Density, volume per atom, formation energy and band gap across crystals that contain caesium

This brief covers 10 crystals that contain caesium. For each, it gives density, volume per atom, formation energy and band gap. The values come from LDA calculations run in GPAW 26.7.0.

```
crystal	density (g/cm³)	volume per atom (Å³)	formation energy (eV/atom)	band gap (eV)
CsKHI (P4mm)	3.21	38.8	-0.98	2.74
Cs2Sn2Br3Cl3 (Cm)	4.16	33.9	-1.55	0.00
CsAlO2 (Fd-3m)	4.87	16.4	-2.83	4.53
CsPbI2Br (P4/mmm)	5.10	43.9	-1.35	0.95
Cs2Cd2I3Br3 (R-3m)	5.26	35.1	-1.38	0.00
CsInF3 (Fm-3m)	5.31	19.1	-2.66	2.48
CsPbHBr2 (P4/mmm)	5.45	30.5	-1.02	0.00
Cs4GeSnPb2I12 (Pm)	5.53	39.9	-1.29	1.84
Cs2InTlF6 (Fm-3m)	5.95	19.5	-2.68	3.61
Cs2TlNiF6 (Fm-3m)	6.47	16.5	-2.36	0.00
```

Sorting by volume per atom roughly sorts by formation energy too. The crystals with a larger volume per atom mostly show a higher formation energy. CsPbI2Br and CsKHI form an exception. CsPbI2Br has a larger volume per atom (43.9 Å³ against 38.8 Å³). Its formation energy is lower all the same (−1.35 eV/atom against −0.98 eV/atom). The volume per atom spans from 16.4 Å³ for CsAlO2 to 43.9 Å³ for CsPbI2Br. The 4 crystals that contain iodine have a mean volume per atom of 39.4 Å³. The others average 22.6 Å³.